Shear modulus, Poisson's ratio and mean nearest-neighbour distance of crystals that contain tin

Here we have calculated the shear modulus, Poisson's ratio and mean nearest-neighbour distance for 10 crystals that contain tin, using PET-OMAD-S as the method and UPET as the program, and collected the results in a table.

| crystal | shear modulus (GPa) | Poisson's ratio | mean nearest-neighbour distance (Å) |
|---|---|---|---|
| Nb5Sn3 (I4/mcm) | 80 | 0.281 | 2.7858 |
| Si8Ge3Sn (C2) | 44 | 0.261 | 2.3941 |
| Si7Sn (Amm2) | 41 | 0.277 | 2.3785 |
| Lu3ScAu4Sn4 (P-43m) | 40 | 0.306 | 2.8153 |
| Si2Ge4SnPb (Cm) | 29 | 0.282 | 2.4679 |
| Mg8GeSn3 (Pm-3m) | 25 | 0.240 | 2.8356 |
| Si3Sn5 (P-43m) | 24 | 0.298 | 2.6364 |
| Li2AgSn (Heusler) | 19 | 0.319 | 2.7727 |
| Sn9C (Cm) | 17 | 0.339 | 2.5792 |
| CuAg5Sn6 (R-3) | 15 | 0.399 | 2.7207 |

Of all the crystals listed, Nb5Sn3 has the highest shear modulus (80 GPa) and CuAg5Sn6 the lowest (15 GPa). In most cases, the crystal with the higher Poisson's ratio of a pair is also the one whose shear modulus is lower, so one property tends to fall as the other rises. We should not expect the rule to hold for every pair. For Nb5Sn3 and Mg8GeSn3, the Poisson's ratio values are 0.281 and 0.240, so Nb5Sn3 has the higher one, but the shear modulus values are 80 GPa and 25 GPa, and the shear modulus of Nb5Sn3 is higher. Two crystals can be alike in one property and quite different in another. Nb5Sn3 and Si2Ge4SnPb have nearly the same Poisson's ratio, 0.281 and 0.282, but their shear modulus differs clearly, at 80 GPa and 29 GPa.